For 15 crystals that contain selenium, we calculated the density, minimum direct gap and volume per atom with PBEsol+D3, using SIESTA 5.4.2, and the results are collected in the table below.

\begin{tabular}{lrrrr}
\hline
crystal & structure & density (g/cm³) & minimum direct gap (eV) & volume per atom (Å³) \\
\hline
Mg2SeS & P3m1 & 2.73 & 2.849 & 24.26 \\
Mg5Se2S3 & R3m & 2.61 & 2.702 & 23.90 \\
SrMgSe2 & R-3m & 4.58 & 2.375 & 24.46 \\
ZnAl2Se4 & I-4 & 4.51 & 2.317 & 22.89 \\
AlAgSeS & I2\_12\_12\_1 & 4.64 & 1.749 & 22.02 \\
Cu2Se & Pn-3m & 5.09 & 1.715 & 22.39 \\
ZnSe & wurtzite & 5.35 & 1.536 & 22.40 \\
MgCdSe2 & R3m & 4.54 & 1.443 & 26.94 \\
AlAgSe2 & R-3m & 5.38 & 1.172 & 22.59 \\
InSe & C2/m & 6.41 & 1.067 & 25.12 \\
Ga4Se3S & R3m & 4.84 & 0.891 & 23.48 \\
Zn3Te2Se & P3m1 & 5.62 & 0.708 & 26.10 \\
In2SeS & R3m & 5.23 & 0.427 & 27.02 \\
GaCuTeSe & I2\_12\_12\_1 & 5.86 & 0.309 & 24.08 \\
Ga4Te2SeS & P3m1 & 5.10 & 0.244 & 26.26 \\
\hline
\end{tabular}

As a rule, though not without exceptions, a larger minimum direct gap goes along with a lower density in this set. An exception is InSe: its minimum direct gap is larger than that of Ga4Te2SeS (1.067 eV against 0.244 eV), yet its density is higher (6.41 g/cm³ against 5.10 g/cm³). The same kind of exception also appears for ZnSe and Ga4Se3S, where the larger minimum direct gap belongs to ZnSe (1.536 eV against 0.891 eV) and yet the density of ZnSe is higher, at 5.35 g/cm³ compared with 4.84 g/cm³ for Ga4Se3S. The minimum direct gap ranges from 0.244 eV for Ga4Te2SeS up to 2.849 eV for Mg2SeS.